## Calculated substitution energy and change in volume per atom for aluminium-doped crystals that contain arsenic

The substitution energy and change in volume per atom shown here for 9 aluminium-doped crystals that contain arsenic come from MACE-MPA-0 calculations run in MACE.

```
crystal     crystal structure                      defect  substitution energy (eV)  change in volume (%)
KHgAs                P6_3/mmc  Al-doped, cell of 24 atoms                      0.17                −1.522
BaRh2As2               I4/mmm  Al-doped, cell of 25 atoms                      0.38                −1.003
Ga2SbAs                   R3m  Al-doped, cell of 28 atoms                     −0.22                −0.258
Ga3AsP2                  P3m1  Al-doped, cell of 24 atoms                     −0.38                −0.042
Si3As4                   P31c  Al-doped, cell of 28 atoms                     −0.63                 0.600
ZnSiAsP                    Cc  Al-doped, cell of 32 atoms                     −0.25                 0.999
Be2SiGeAs4                I-4  Al-doped, cell of 40 atoms                     −0.28                 1.028
BeSnAsP                    Cc  Al-doped, cell of 32 atoms                     −0.33                 1.770
Mn3Ni3AsP2                P-6  Al-doped, cell of 27 atoms                      1.18                 1.822
```

Substitution energy ranges from −0.63 eV for Al-doped Si3As4 to 1.18 eV for Al-doped Mn3Ni3AsP2. Across the table, knowing the substitution energy of a crystal says little about its change in volume per atom. Of the crystals in the table, 3 contain silicon. Their mean substitution energy is −0.39 eV, while the remaining ones average 0.13 eV.

All defects are taken as neutral, with energies referred to atoms exchanged with the pure elements.